The table below lists the density of states near the Fermi level and formation energy of 9 crystals of space group Amm2 that contain molybdenum, as calculated with PBE in VASP.

| crystal | DOS within 0.2 eV of the Fermi level (states/eV per atom) | formation energy (eV/atom) |
|---|---|---|
| IrMoO5 | 0.28 | -1.303 |
| WMoSi2Ge2 | 0.15 | -0.196 |
| TiTaMo4 | 0.65 | -0.116 |
| Nb2Co3Mo3 | 1.28 | 0.171 |
| W3MoC4 | 0.17 | -0.198 |
| TaMoSi2Ge2 | 0.29 | -0.261 |
| Ti2Co3Mo3 | 1.37 | 0.096 |
| CoCu2Mo | 0.87 | 0.233 |
| NbW2Mo3 | 0.48 | -0.046 |

Crystals with a higher density of states near the Fermi level are generally found to have a higher formation energy as well, although the trend is not followed in every case. The trend does not hold for IrMoO5 and WMoSi2Ge2: although IrMoO5 has the higher density of states near the Fermi level of the two (0.28 states/eV per atom against 0.15 states/eV per atom), its formation energy of -1.303 eV/atom is lower than the -0.196 eV/atom of WMoSi2Ge2. The formation energy ranges from -1.303 eV/atom for IrMoO5 to 0.233 eV/atom for CoCu2Mo.